## Table of minimum direct gaps for crystals of space group I4/mmm that contain oxygen

Minimum direct gaps were calculated for 10 crystals of space group I4/mmm that contain oxygen with r2SCAN in VASP and are collected below. Crystal structures were relaxed with PBEsol before these calculations. The mean atomic mass needs no calculation and is given from the formula.

| crystal | minimum direct gap (eV) | mean atomic mass (u) |
|---|---|---|
| Mg4Sb2O | 1.3 | 51 |
| Bi2TeO2 | 1.5 | 116 |
| K2Na2Cl2O | 1.6 | 30 |
| K2Na2Br2O | 1.6 | 43 |
| K2Na2I2O | 2.0 | 56 |
| Sc2SeO2 | 2.5 | 40 |
| Li3AsO4 | 2.6 | 20 |
| La2ZnO4 | 2.9 | 58 |
| Ba2SnO4 | 3.7 | 65 |
| Zr3Hf2O10 | 4.1 | 53 |

No clear relation between minimum direct gap and mean atomic mass in this table. Averaged over the 3 crystals that contain sodium, the minimum direct gap is 1.7 eV. Over the rest it is 2.7 eV.